The table gives the elastic constant C44, elastic constant C12, shear modulus and transverse speed of sound of 11 crystals of two elements, all of which I computed at the MACE-MPA-0 level using MACE.

| crystal | structure | C44 (GPa) | C12 (GPa) | shear modulus (GPa) | transverse speed of sound (km/s) |
|---|---|---|---|---|---|
| IrRu5 | R32 | 195.53 | 220 | 224.2 | 4.03 |
| NbNi3 | Cu3Au type | 77.50 | 152 | 74.8 | 2.91 |
| Ti3Zn | Cu3Au type | 63.37 | 90 | 37.2 | 2.63 |
| Pd3Ru | Cu3Au type | 111.29 | 154 | 75.8 | 2.54 |
| NiPd | WC type | 56.54 | 137 | 65.0 | 2.52 |
| BaS | rock salt | 20.99 | 21 | 25.6 | 2.48 |
| NbPt3 | P6_3/mmc | 79.73 | 208 | 99.6 | 2.37 |
| ScBi | rock salt | 25.09 | 25 | 34.1 | 2.10 |
| CoAg3 | R-3m | 23.22 | 89 | 31.8 | 1.81 |
| TaTe4 | P4/mcc | 22.50 | 30 | 24.3 | 1.78 |
| MgPb3 | Cu3Au type | 12.93 | 36 | 9.9 | 1.04 |

In terms of transverse speed of sound, IrRu5 (4.03 km/s) and MgPb3 (1.04 km/s) mark the two ends of the set. As a rule, though not without exceptions, the crystals with a higher elastic constant C44 are also those whose transverse speed of sound is higher. Compare Pd3Ru and NbNi3. The elastic constant C44 of Pd3Ru is higher (111.29 GPa against 77.50 GPa), but its transverse speed of sound is lower (2.54 km/s against 2.91 km/s), contrary to the tendency. NbPt3 is a further exception: its elastic constant C44 is higher than that of Ti3Zn (79.73 GPa against 63.37 GPa), yet its transverse speed of sound is lower than that of Ti3Zn (2.37 km/s against 2.63 km/s).